The 14 crystals of four elements in the table come with their formation energy, volume per atom and minimum direct gap. These are r2SCAN results from VASP. Note on the mass column: these values come from the formulas, not from the calculations.

| crystal | structure | formation energy (eV/atom) | volume per atom (Å³) | minimum direct gap (eV) | mean atomic mass (u) |
|---|---|---|---|---|---|
| Al2Ga4As3P3 | P3m1 | -0.5367 | 21.54 | 1.24 | 54 |
| Al3Ga2InAs6 | P31m | -0.5205 | 23.67 | 1.26 | 65 |
| ZrZnAl2N4 | Pm | -1.3018 | 12.00 | 2.96 | 33 |
| TiSn3Se4S4 | Cm | -0.6514 | 24.74 | 0.46 | 71 |
| RbKNb2O6 | P4/mmm | -2.7717 | 12.99 | 1.92 | 41 |
| SrLi2Ta2O7 | I4/mmm | -3.0849 | 11.82 | 3.11 | 48 |
| AlGaBP3 | P3m1 | -0.3430 | 17.47 | 1.30 | 33 |
| Al6GaSbAs6 | Cm | -0.5374 | 23.73 | 1.42 | 57 |
| MgPbTeSe | R3m | -0.8599 | 27.71 | 1.43 | 110 |
| ZrTiSn2S8 | C2/m | -1.0095 | 22.93 | 0.51 | 53 |
| NaLaTi2O6 | Imm2 | -3.3677 | 11.53 | 2.50 | 35 |
| TaVBi2O8 | P2/c | -2.2085 | 15.05 | 2.93 | 65 |
| Ca2WTeO8 | I-4 | -2.4212 | 13.11 | 3.68 | 43 |
| BaSrHgP2 | Cmc2_1 | -1.0155 | 28.61 | 0.69 | 97 |

BaSrHgP2 has the largest volume per atom here (28.61 Å³). NaLaTi2O6 has the smallest (11.53 Å³). The mean atomic mass tends to follow the volume per atom. Higher values of one mostly come with higher values of the other. AlGaBP3 breaks the pattern when set beside SrLi2Ta2O7. Its volume per atom is larger (17.47 Å³ against 11.82 Å³). Its mean atomic mass, however, is lower (33 u against 48 u). The 5 crystals that contain oxygen have a mean volume per atom of 12.90 Å³. The others average 22.49 Å³. These results say nothing about whether each crystal can actually be made. Some are known only from calculations.